# Crystals that contain gold: density of states near the Fermi level and mean nearest-neighbour distance

The table lists the density of states near the Fermi level and mean nearest-neighbour distance of 15 crystals that contain gold, calculated with PBE+D3(BJ) in Quantum ESPRESSO 7.5. The mean atomic mass is not a calculated result but follows from the formula.

| crystal | mean atomic mass (u) | DOS within 0.2 eV of the Fermi level (states/eV per atom) | mean nearest-neighbour distance (Å) |
|---|---|---|---|
| AuO2 (I4_1/amd) | 76.3 | 0.4 | 2.02 |
| In2AuBi2 (I4mm) | 168.9 | 0.5 | 3.16 |
| AuSn (NiAs type) | 157.8 | 0.3 | 2.84 |
| InAuO2 (P4mm) | 85.9 | 0.6 | 2.20 |
| Au4C3 (R-3m) | 117.7 | 0.4 | 2.11 |
| AuSbS2 (P4mm) | 95.7 | 0.2 | 2.52 |
| AuO2 (fluorite) | 76.3 | 0.8 | 2.24 |
| Al2Au (antifluorite) | 83.6 | 0.3 | 2.59 |
| InAuAsBr (P3m1) | 116.7 | 0.5 | 2.65 |
| AuSn4 (Ccce) | 134.4 | 0.4 | 2.87 |
| Au4Ge3 (R-3m) | 143.7 | 0.3 | 2.57 |
| InAuAsCl (P3m1) | 105.5 | 0.4 | 2.61 |
| In2Au (antifluorite) | 142.2 | 0.4 | 2.85 |
| AuO2 (Cmcm) | 76.3 | 0.8 | 1.99 |
| AuHg3 (Cu3Au type) | 199.7 | 0.4 | 3.11 |

Where the mean atomic mass is higher, the mean nearest-neighbour distance is usually larger as well. The tendency does not hold for Au4C3 and Al2Au. The mean atomic mass of Au4C3 is higher, 117.7 u against 83.6 u, but its mean nearest-neighbour distance, 2.11 Å, is smaller than that of Al2Au, 2.59 Å. Au4C3 and InAuAsBr match closely in mean atomic mass (117.7 u, 116.7 u) but not in mean nearest-neighbour distance (2.11 Å, 2.65 Å).